The following values of density and mean nearest-neighbour distance were calculated for 16 crystals that contain scandium with PET-OMAD-S, using UPET 0.3.1. The column of mean atomic mass follows from composition alone.

```
crystal	mean atomic mass (u)	density (g/cm³)	mean nearest-neighbour distance (Å)
ScPt3 (Cu3Au type)	157.55	16.975	2.79
ScBi (rock salt)	126.97	8.063	2.97
YScGaAu (P4_2/mmc)	100.14	8.122	2.98
Sc2PdPt (Heusler)	97.85	9.391	2.82
ScSb (P6_3/mmc)	83.36	4.579	2.85
ScAlGaInAs4 (Pm)	69.52	4.555	2.50
La2ScInO6 (P2_1/c)	53.36	6.441	2.17
ScInCu2W4O16 (C2)	53.26	7.767	1.89
ScGeSbS4 (I-4m2)	52.51	4.101	2.60
Sc2HfN3 (Immm)	51.74	7.700	2.22
Sc3In2N5 (C2/m)	43.45	6.160	2.23
Sc2GeS4 (I-4m2)	41.54	3.463	2.54
ScGaN2 (R-3m)	35.67	5.763	2.16
Sc6AlInN8 (P2/m)	32.72	4.947	2.19
Sc2Ge2O7 (C2/c)	31.56	4.232	1.81
Sc3Si6N11 (P4bm)	22.87	3.353	1.78
```

Where the mean nearest-neighbour distance is larger, the mean atomic mass is usually higher as well. The tendency does not hold for Sc2GeS4 and La2ScInO6. Although Sc2GeS4 has the larger mean nearest-neighbour distance, 2.54 Å compared with 2.17 Å, its mean atomic mass of 41.54 u is lower than the 53.36 u of La2ScInO6.

Sc3In2N5 and ScInCu2W4O16 form a further exception: Sc3In2N5 has the larger mean nearest-neighbour distance (2.23 Å against 1.89 Å), yet its mean atomic mass is lower than that of ScInCu2W4O16 (43.45 u against 53.26 u). Although ScPt3 and Sc2PdPt differ little in mean nearest-neighbour distance, with 2.79 Å and 2.82 Å, the mean atomic mass is 157.55 u for ScPt3 and 97.85 u for Sc2PdPt.